This table covers formation energy and Fermi velocity for 15 crystals that contain silicon. The numbers come from calculations. They were run in VASP with rSCAN.

```
crystal     structure  formation energy (eV/atom)  mean Fermi velocity (×10⁵ m/s)
SiPb            I-4m2                      0.6158                           12.26
SiGe        NiAs type                      0.4770                           11.58
InSi            I-4m2                      0.4621                           10.49
InSi         wurtzite                      0.4591                            7.76
W2SiGe           Cmmm                      0.4060                            6.90
NiSi2        fluorite                     -0.3286                            6.79
Ti2SiN            R3m                     -1.3221                            5.77
WSi           WC type                     -0.0490                            5.09
SiGeSn2           R3m                      0.2011                            4.95
WMoSiC           P3m1                     -0.0499                            4.62
HfWSi            I4mm                     -0.2271                            4.43
Ti2SiGe          Cmmm                     -0.5071                            3.58
NbMoSiC          P3m1                     -0.1934                            2.70
VRuSi    half-Heusler                     -0.2965                            2.38
VPtSi    half-Heusler                     -0.5359                            1.80
```

A higher Fermi velocity mostly goes with a higher formation energy. The link is not strict. Not every pair fits. Ti2SiN has the higher Fermi velocity, 5.77 ×10⁵ m/s compared with 2.70 ×10⁵ m/s for NbMoSiC. Its formation energy, -1.3221 eV/atom, is lower than the -0.1934 eV/atom of NbMoSiC. Among these crystals, SiPb has the highest Fermi velocity. VPtSi has the lowest one.